The mean nearest-neighbour distance and formation energy in this table belong to 15 crystals of space group Ima2 and result from calculations with PET-MAD-S 1.6 in UPET 0.3.1. The mean atomic mass is not a result of the calculations. It follows directly from the formula.

| crystal | mean nearest-neighbour distance (Å) | mean atomic mass (u) | formation energy (eV/atom) |
|---|---|---|---|
| B2PN | 1.7015 | 16.7 | -0.340 |
| ZnSiN2 | 1.7710 | 30.4 | -0.580 |
| ZnGeN2 | 1.8518 | 41.5 | 0.087 |
| ZrZnN2 | 1.9627 | 46.2 | -0.711 |
| ZnSnN2 | 1.9649 | 53.0 | 0.302 |
| GaInN2 | 2.0010 | 53.1 | -0.330 |
| ZrSnN2 | 2.1027 | 59.5 | -0.832 |
| GaAlP2 | 2.3649 | 39.7 | -0.629 |
| Zn2SeS | 2.3686 | 60.4 | -0.937 |
| GaSbP2 | 2.4328 | 63.4 | -0.093 |
| GaAlAs2 | 2.4559 | 61.6 | -0.529 |
| W5Si2Ge | 2.5189 | 131.0 | -0.042 |
| ZrRuSi | 2.5765 | 73.5 | -1.011 |
| GaInSb2 | 2.7066 | 107.0 | -0.216 |
| InAlSb2 | 2.7106 | 96.3 | -0.237 |

In general, a larger mean nearest-neighbour distance goes with a higher mean atomic mass in this table. The tendency breaks for GaAlP2 and ZnSnN2. With 2.3649 Å against 1.9649 Å, the mean nearest-neighbour distance of GaAlP2 is larger, yet its mean atomic mass (39.7 u) is lower than that of ZnSnN2 (53.0 u). Compare InAlSb2 and W5Si2Ge as well. Of the two, InAlSb2 shows the larger mean nearest-neighbour distance, 2.7106 Å against 2.5189 Å, and still its mean atomic mass of 96.3 u is lower than the 131.0 u of W5Si2Ge. The mean nearest-neighbour distance ranges from 1.7015 Å for B2PN up to 2.7106 Å for InAlSb2.